In the table below, 19 crystals that contain cobalt are listed together with their density, net spin moment per atom and density of states near the Fermi level, which were calculated with PBE using VASP.

\begin{tabular}{lrrrr}
\hline
crystal & structure & density (g/cm³) & net moment per atom (μB) & DOS within 0.2 eV of the Fermi level (states/eV per atom) \\
\hline
TiAl4Co2Mo & Pmm2 & 5.395 & 0.231 & 0.863 \\
MgCo2Sn2S2 & C2/m & 5.948 & 0.119 & 0.483 \\
FeCo3Si3Ge & R3 & 7.137 & 0.129 & 0.612 \\
AlCoCu2 & P4/mmm & 7.194 & 0.319 & 0.899 \\
NbAlCoNi & P4mm & 7.581 & 0.022 & 0.672 \\
AlCo4Ge & P-6m2 & 7.978 & 0.503 & 1.604 \\
HfAl3Co4 & Im-3m & 8.089 & 0.105 & 0.529 \\
CrCoGe2 & P2\_1 & 8.131 & 0.224 & 0.715 \\
MnFe3Co2 & P-3m1 & 8.212 & 2.148 & 0.929 \\
Fe2CoNi2 & I4/mmm & 8.397 & 1.687 & 0.677 \\
Fe2CoNi & P-6m2 & 8.440 & 1.792 & 1.196 \\
FeCo2 & CdI2 type & 8.588 & 1.940 & 1.000 \\
CoNiCuSn & P2\_1/m & 9.239 & 0.319 & 0.973 \\
Co2NiRu & Pmm2 & 9.868 & 0.950 & 1.234 \\
CoNiPd2 & P4/mmm & 10.333 & 0.833 & 1.540 \\
Co4GeBi & P-6m2 & 10.649 & 0.336 & 1.178 \\
Co2Cu4PtRu & P4mm & 11.127 & 0.278 & 0.762 \\
CoCu2Au & F-43m & 11.783 & 0.423 & 1.453 \\
CoAuPtSn & F-43m & 14.148 & 0.424 & 0.977 \\
\hline
\end{tabular}

Crystals with a higher density of states near the Fermi level mostly have a larger net spin moment per atom as well. CoCu2Au and MnFe3Co2 run against this tendency. Although CoCu2Au has the higher density of states near the Fermi level (1.453 states/eV per atom, compared with 0.929 states/eV per atom for MnFe3Co2), its net spin moment per atom of 0.423 μB is smaller than the 2.148 μB of MnFe3Co2. A further exception is given by CoNiCuSn and Fe2CoNi2. The higher density of states near the Fermi level is found for CoNiCuSn (0.973 states/eV per atom against 0.677 states/eV per atom), yet its net spin moment per atom (0.319 μB) is smaller than that of Fe2CoNi2 (1.687 μB). NbAlCoNi (density of states near the Fermi level 0.672 states/eV per atom, net spin moment per atom 0.022 μB) and Fe2CoNi2 (density of states near the Fermi level 0.677 states/eV per atom, net spin moment per atom 1.687 μB) agree closely in the first property but not in the second. Of the crystals listed, MnFe3Co2 has the largest net spin moment per atom, at 2.148 μB, and NbAlCoNi the smallest, at 0.022 μB. A mean net spin moment per atom of 1.539 μB is found for the 5 crystals that contain iron, compared with 0.363 μB for the rest.